The table below lists the Sommerfeld coefficient, quasiparticle mass enhancement and maximum lasting d-shell moment of 9 crystals of space group Cmmm, calculated at the PBEsol+DMFT level with w2dynamics. Structural relaxation preceded these calculations and was done with r2SCAN. DMFT describes the paramagnet at 600 K.

| crystal | Sommerfeld coefficient γ (mJ/(K²·mol of atoms)) | mass enhancement | max. lasting moment of a d shell (μB) |
|---|---|---|---|
| Al3PtRu2 | 0.5 | 1.1 | 0.04 |
| Al4Ni3Cu | 0.7 | 1.1 | 0.03 |
| Al4Ni3Ag | 0.9 | 1.1 | 0.04 |
| ZrTaCo4Si4 | 1.2 | 1.2 | 0.12 |
| RuWO4 | 1.6 | 1.3 | 0.29 |
| TaMo | 1.7 | 1.0 | 0.05 |
| TaMoO4 | 3.4 | 2.2 | 1.12 |
| TiW | 4.0 | 1.1 | 0.23 |
| Pt3Rh | 5.5 | 1.1 | 0.26 |

Of all entries, Pt3Rh shows the largest Sommerfeld coefficient, 5.5 mJ/(K²·mol of atoms), and Al3PtRu2 the smallest, 0.5 mJ/(K²·mol of atoms). In general, a larger Sommerfeld coefficient goes along with a larger maximum lasting d-shell moment in this set. For TiW and RuWO4 the tendency does not hold. With 4.0 mJ/(K²·mol of atoms), the Sommerfeld coefficient of TiW is larger than the 1.6 mJ/(K²·mol of atoms) of RuWO4, yet its maximum lasting d-shell moment, 0.23 μB, is smaller than 0.29 μB. The 3 crystals that contain aluminium have a mean Sommerfeld coefficient of 0.7 mJ/(K²·mol of atoms), while the remaining ones average 2.9 mJ/(K²·mol of atoms).